For 11 crystals of space group R-3m, the table gives the Debye temperature and elastic constant C33, all calculated in UPET at the PET-OMAD-S level.

| crystal | elastic Debye temperature (K) | C33 (GPa) |
|---|---|---|
| Ti4MoN5 | 733 | 400.60 |
| P | 621 | 97.32 |
| Zr2Hf3N5 | 528 | 388.61 |
| NaScS2 | 433 | 82.34 |
| NaYS2 | 366 | 73.15 |
| Ge2TeS | 317 | 103.55 |
| Al2Cu5Ag | 273 | 238.42 |
| NaLaS2 | 265 | 83.44 |
| Ca2AsBr | 260 | 48.76 |
| GaAlSb2 | 207 | 71.13 |
| K3Cu3Sb2 | 172 | 41.35 |

The elastic constant C33 and the Debye temperature mostly move together, so a higher elastic constant C33 usually means a higher Debye temperature. Al2Cu5Ag doesn't follow this tendency: its elastic constant C33 is higher than that of NaScS2 (238.42 GPa against 82.34 GPa), yet its Debye temperature is lower (273 K against 433 K). The highest Debye temperature in the table belongs to Ti4MoN5, at 733 K, and the lowest Debye temperature belongs to K3Cu3Sb2, at 172 K.